Calculated maximum atomic spin moments of crystals that contain aluminium

Calculations with PW91, run in SIESTA, provide the maximum atomic spin moments of the 11 crystals that contain aluminium listed below. The underlying structures are those obtained from an earlier relaxation with PBEsol. The mean atomic mass is obtained from the formula, not from the computational results.

| crystal | structure | mean atomic mass (u) | max. spin moment of an atom (μB) |
|---|---|---|---|
| AlNi3 | Cu3Au type | 50.77 | 0.26 |
| MgAl4CuO8 | F-43m | 23.13 | 0.60 |
| AlCoPt | P3m1 | 93.67 | 0.81 |
| Nb2AlCo7Mo3 | R3m | 70.24 | 0.86 |
| Al3Co2Ni2 | R-3m | 45.17 | 1.24 |
| V2AlGaO6 | R3 | 29.46 | 1.83 |
| Al2FeB6 | C2/m | 19.41 | 2.14 |
| MnAl2B6 | C2/m | 19.31 | 2.38 |
| Cr2AlGaO6 | R3 | 29.67 | 2.81 |
| FeAl2O4 | spinel | 24.83 | 3.56 |
| MnZnAl4Te8 | C2 | 89.22 | 4.53 |

The maximum atomic spin moment and the mean atomic mass show no evident connection across these crystals. Among the crystals in the table, MnZnAl4Te8 has the largest maximum atomic spin moment, at 4.53 μB, while AlNi3 has the smallest, at 0.26 μB. Averaged over the 3 crystals that contain cobalt, the maximum atomic spin moment is 0.97 μB. For the remaining crystals the average is 2.26 μB.